# Computed change in volume per atom, distance to the site's neighbours and substitution energy of phosphorus-doped crystals

Below are the change in volume per atom, distance to the site's neighbours and substitution energy of 12 phosphorus-doped crystals, all calculated with PBEsol in Quantum ESPRESSO 7.5.

| crystal | crystal structure | defect | change in volume (%) | mean distance to neighbours (Å) | substitution energy (eV) |
|---|---|---|---|---|---|
| SrAl2InAs | P3m1 | P-doped, cell of 30 atoms | -0.8 | 2.57 | -0.03 |
| PbSe | rock salt | P-doped, cell of 32 atoms | -1.3 | 2.92 | 1.76 |
| SbAsTe2S | R3m | P-doped, cell of 35 atoms | -0.3 | 2.81 | 0.61 |
| TiSn3S8 | R-3m | P-doped, cell of 24 atoms | 1.3 | 2.59 | 2.09 |
| RhTe2 | Pa-3 | P-doped, cell of 24 atoms | -2.2 | 2.49 | 0.05 |
| NbN | NiAs type | P-doped, cell of 36 atoms | 2.9 | 2.33 | 3.77 |
| TaSiC2 | P6_3mc | P-doped, cell of 32 atoms | 2.9 | 2.26 | -0.09 |
| Cu4Te3Se | P-6m2 | P-doped, cell of 32 atoms | -2.2 | 2.46 | 0.27 |
| PbTiO3 | Pmm2 | P-doped, +0.75% biaxial strain in the (100) plane, cell of 30 atoms | 6.5 | 2.42 | 6.34 |
| Ca3PbO | Pm-3m | P-doped, cell of 35 atoms | 5.0 | 2.61 | 4.97 |
| ZrNbCN | P4/mmm | P-doped, +3.6% biaxial strain in the (001) plane, cell of 32 atoms | 1.6 | 2.49 | 0.30 |
| Sc3ZrN4 | Pm-3m | P-doped, cell of 32 atoms | 3.4 | 2.40 | 3.23 |

There is a tendency for a higher substitution energy to come with a larger change in volume per atom. P-doped PbSe doesn't follow this. Its substitution energy is higher than that of P-doped TaSiC2 (1.76 eV against -0.09 eV), yet its change in volume per atom, -1.3 %, is smaller than the 2.9 % of P-doped TaSiC2. The defect energies are for neutral defects, with atoms exchanged with the pure elements.